A look at surface energy and density of states near the Fermi level in films with (100) faces

Calculations with PBE, run in VASP 6.6.1, supplied the surface energy and density of states near the Fermi level of the 18 films with (100) faces collected in the table below.

\begin{tabular}{lrrrr}
\hline
crystal & crystal structure & film & surface energy (J/m²) & DOS within 0.2 eV of the Fermi level (states/eV per atom) \\
\hline
Zr3Ga2(100) & P4/mbm & 7.4 Å & 2.0 & 1.471 \\
NbMo(100) & Cmmm & 11.3 Å & 3.1 & 1.290 \\
Zr2Zn(100) & I4/mmm & 4.9 Å & 1.6 & 1.246 \\
AlCo(100) & Pmmn & 6.7 Å & 2.0 & 1.224 \\
CoNiPd(100) & I4mm & 6.6 Å & 1.9 & 1.179 \\
TiW2(100) & Fmmm & 4.8 Å & 3.0 & 1.123 \\
Fe3Ni2Pt(100) & Cmmm & 7.3 Å & 2.3 & 1.088 \\
MnAlGe(100) & P4/nmm & 3.9 Å & 1.3 & 0.867 \\
CuSe2(100) & Pnnm & 10.1 Å & 0.4 & 0.618 \\
AlNiPdBi(100) & Pmn2\_1 & 6.3 Å & 0.9 & 0.605 \\
TiAl3(100) & I4/mmm & 9.7 Å & 1.7 & 0.493 \\
HfSi(100) & Pnma & 17.2 Å & 2.5 & 0.468 \\
Ta4NbC5(100) & C2/m & 4.6 Å & 3.5 & 0.463 \\
Al2NiPt(100) & Pmn2\_1 & 8.3 Å & 1.6 & 0.449 \\
Ta2AsP(100) & Imm2 & 10.1 Å & 2.3 & 0.445 \\
Hf3NbN4(100) & C2/m & 15.5 Å & 2.5 & 0.424 \\
ZnCu2(100) & C2/m & 15.7 Å & 1.3 & 0.319 \\
Ag(100) & C2/m & 10.3 Å & 0.9 & 0.274 \\
\hline
\end{tabular}

The density of states near the Fermi level and the surface energy show no clear connection in this table. Ag(100) has the lowest density of states near the Fermi level in the table (0.274 states/eV per atom), and Zr3Ga2(100) the highest (1.471 states/eV per atom).